## Calculated distance to the site's neighbours, change in volume per atom and maximum gap near the Fermi level of point defects in crystals that contain sulfur

The following table contains calculated distance to the site's neighbours, change in volume per atom and maximum gap near the Fermi level for 9 point defects in crystals that contain sulfur. All calculations used r2SCAN and were run in VASP 6.6.1.

```
crystal	crystal structure	defect	mean distance to neighbours (Å)	change in volume (%)	max. gap near the Fermi level (eV)
Zn5Te2Se2S	Imm2	20% Ga	2.4751	2.2	0.273
Cu2ZnSnS4	I-42m	Ga-doped, cell of 32 atoms	2.3037	-1.7	0.534
PtS	P4_2/mmc	6.25% P	2.2952	0.1	0.737
Zn6SeS5	P3m1	20% As	2.4588	1.9	0.831
NbTl3S4	I-43m	8.33% Hg	2.9768	-1.3	1.395
Cd4SeS3	P3m1	6.25% Al	2.3924	-0.3	1.488
Zn3CdSeS3	R3m	8.33% Au	2.5049	0.6	1.558
Mg8Se5S3	R3m	11.1% As	2.6211	0.8	2.007
Cs4Au6S5	P31m	25% Ba	3.9729	-4.9	2.504
```

The maximum gap near the Fermi level ranges from 0.273 eV for Zn5Te2Se2S with 20% Ga to 2.504 eV for Cs4Au6S5 with 25% Ba. In most cases, a crystal whose maximum gap near the Fermi level is larger also has a distance to the site's neighbours that is larger.

The trend does not hold for PtS with 6.25% P and Zn5Te2Se2S with 20% Ga. The maximum gap near the Fermi level is larger for PtS with 6.25% P (0.737 eV) than for Zn5Te2Se2S with 20% Ga (0.273 eV), but the distance to the site's neighbours of PtS with 6.25% P, 2.2952 Å, is smaller than the 2.4751 Å of Zn5Te2Se2S with 20% Ga. Zn3CdSeS3 with 8.33% Au and NbTl3S4 with 8.33% Hg also run counter to the trend: although the maximum gap near the Fermi level of Zn3CdSeS3 with 8.33% Au is larger (1.558 eV compared with 1.395 eV), its distance to the site's neighbours, at 2.5049 Å, is smaller than that of NbTl3S4 with 8.33% Hg, at 2.9768 Å. A mean maximum gap near the Fermi level of 0.799 eV is found for the 4 crystals that contain zinc, and a mean of 1.626 eV for all others.